Table of density, mean nearest-neighbour distance and Debye temperature for crystals that contain lead

Calculations with LDA, performed in SIESTA, provide the density, mean nearest-neighbour distance and Debye temperature of 16 crystals that contain lead, which are shown in the table. Volumes calculated with LDA tend to be slightly smaller than measured values, which makes the resulting densities slightly too high. These calculations say nothing about whether every crystal listed can actually be made, and some exist only on paper.

```
crystal           structure  density (g/cm³)  mean nearest-neighbour distance (Å)  elastic Debye temperature (K)
Si7Pb                 I-42m            3.850                                2.381                            430
NaLi2Pb             Heusler            5.084                                2.958                            235
Mg2Pb          antifluorite            5.436                                2.939                            244
SrMo2PbO8               I-4            6.071                                1.906                            318
Cs2CdPbF6             Fm-3m            6.147                                2.410                            242
Ge3Pb                 P-4m2            6.591                                2.550                            232
GeSnPb2               P-4m2            7.322                                2.787                            156
Li2CuPb               F-43m            7.587                                2.725                            277
LiAgPbN2              P-4m2            7.982                                2.257                            288
Pb4TeSe3              Pm-3m            8.408                                3.088                            204
Pb4Te3Se              Pm-3m            8.440                                3.166                            197
Pb3Te2Se              P-3m1            8.445                                3.131                            198
Pb2TeSe                R-3m            8.448                                3.094                            200
LiPb              CsCl type            8.484                                3.008                            164
NbPbO3     cubic perovskite            8.912                                2.175                            320
PtPb2                 P-3m1           13.513                                2.771                            122
```

Crystals with a larger mean nearest-neighbour distance tend to have a lower Debye temperature, although the relation is not strict. Not every pair follows this rule. With 3.088 Å against 2.771 Å, Pb4TeSe3 has a larger mean nearest-neighbour distance than PtPb2, but its Debye temperature is higher: 204 K compared with 122 K. In this set, Si7Pb stands at the top in Debye temperature, with 430 K, and PtPb2 at the bottom, with 122 K. The crystals Si7Pb and Cs2CdPbF6 have nearly the same mean nearest-neighbour distance (2.381 Å and 2.410 Å), but clearly different values of Debye temperature (430 K and 242 K).